Calculated volume per atom and longitudinal speed of sound of 14 crystals of three elements (PET-MAD-S 1.6, UPET). Unlike the other columns, the mean atomic mass is taken from the formula.

```json
[
  {"crystal": "AlIn2Sb3", "structure": "I-4m2", "mean atomic mass (u)": 103.7, "volume per atom (Å³)": 33.04, "longitudinal speed of sound (km/s)": 3.81},
  {"crystal": "ZnCdTe2", "structure": "I-42d", "mean atomic mass (u)": 108.2, "volume per atom (Å³)": 31.67, "longitudinal speed of sound (km/s)": 3.41},
  {"crystal": "Si3Ge5Pb2", "structure": "C2", "mean atomic mass (u)": 86.2, "volume per atom (Å³)": 24.98, "longitudinal speed of sound (km/s)": 4.35},
  {"crystal": "Ga7Sb3P4", "structure": "Cm", "mean atomic mass (u)": 69.8, "volume per atom (Å³)": 23.59, "longitudinal speed of sound (km/s)": 4.87},
  {"crystal": "AlInP2", "structure": "Cm", "mean atomic mass (u)": 50.9, "volume per atom (Å³)": 23.00, "longitudinal speed of sound (km/s)": 5.75},
  {"crystal": "AlGa4P5", "structure": "I-4m2", "mean atomic mass (u)": 46.1, "volume per atom (Å³)": 20.29, "longitudinal speed of sound (km/s)": 6.17},
  {"crystal": "PdSnS", "structure": "Pca2_1", "mean atomic mass (u)": 85.7, "volume per atom (Å³)": 19.63, "longitudinal speed of sound (km/s)": 4.70},
  {"crystal": "Ti2AlPt", "structure": "P3m1", "mean atomic mass (u)": 79.4, "volume per atom (Å³)": 16.03, "longitudinal speed of sound (km/s)": 4.52},
  {"crystal": "Cu6SnPb", "structure": "Pmm2", "mean atomic mass (u)": 88.4, "volume per atom (Å³)": 14.67, "longitudinal speed of sound (km/s)": 3.77},
  {"crystal": "Ca3PbF8", "structure": "P4/mmm", "mean atomic mass (u)": 40.0, "volume per atom (Å³)": 14.44, "longitudinal speed of sound (km/s)": 5.33},
  {"crystal": "CaHgF4", "structure": "P4/mmm", "mean atomic mass (u)": 52.8, "volume per atom (Å³)": 13.89, "longitudinal speed of sound (km/s)": 4.62},
  {"crystal": "ZrHf3N4", "structure": "Cmmm", "mean atomic mass (u)": 85.3, "volume per atom (Å³)": 11.76, "longitudinal speed of sound (km/s)": 5.74},
  {"crystal": "GaAl3N4", "structure": "Pm", "mean atomic mass (u)": 25.8, "volume per atom (Å³)": 10.66, "longitudinal speed of sound (km/s)": 9.42},
  {"crystal": "NbMoN2", "structure": "P-31m", "mean atomic mass (u)": 54.2, "volume per atom (Å³)": 10.42, "longitudinal speed of sound (km/s)": 7.89}
]
```

The longitudinal speed of sound is highest for GaAl3N4 (9.42 km/s) and lowest for ZnCdTe2 (3.41 km/s). In most cases a crystal with a higher longitudinal speed of sound has a lower mean atomic mass. ZrHf3N4 is an exception: its longitudinal speed of sound is higher than that of CaHgF4 (5.74 km/s against 4.62 km/s), yet its mean atomic mass is higher (85.3 u against 52.8 u). Another exception: NbMoN2 exceeds Ca3PbF8 in longitudinal speed of sound (7.89 km/s against 5.33 km/s), while its mean atomic mass of 54.2 u is higher than the 40.0 u of Ca3PbF8. For AlInP2 the longitudinal speed of sound is 5.75 km/s and the mean atomic mass 50.9 u, for ZrHf3N4 they are 5.74 km/s and 85.3 u. Similar longitudinal speed of sound, clearly different mean atomic mass.